**Band gaps of crystals that contain bromine**

Take 15 crystals that contain bromine. Their band gaps were worked out with r2SCAN in VASP, and that is what the table shows. Before any of this, the structures had been relaxed with a different method, PBEsol. The mean atomic mass column is different from the others, since it comes straight from the formula rather than from any calculation.

| crystal | band gap (eV) | mean atomic mass (u) |
|---|---|---|
| CsAgPb2Br6 (P4/mmm) | 1.294 | 113.5 |
| CsBr (rock salt) | 5.014 | 106.4 |
| Rb2AgBiBr6 (P4/mmm) | 0.000 | 96.7 |
| Cs3RbIBrCl2 (P4/mmm) | 4.772 | 95.2 |
| Cs3KIBrCl2 (P4/mmm) | 4.736 | 89.4 |
| Cs3NaIBrCl2 (P4/mmm) | 4.237 | 87.4 |
| CdBiBrO2 (P2_1/m) | 3.064 | 86.7 |
| CsTiBr3 (P6_3/mmc) | 0.000 | 84.1 |
| RbBr (rock salt) | 4.983 | 82.7 |
| Ba2Fe4P3Br3 (Amm2) | 0.000 | 69.2 |
| Cs2Ge2BrCl5 (Cmmm) | 0.689 | 66.8 |
| CaBr2 (Pnnm) | 5.171 | 66.6 |
| BaSrFe4P3Br3 (Amm2) | 0.000 | 65.1 |
| Ti2BrN (P-6m2) | 0.000 | 47.4 |
| Li4BrCl3 (C2/m) | 6.543 | 26.8 |

As far as this table goes, the band gap and the mean atomic mass have no clear connection.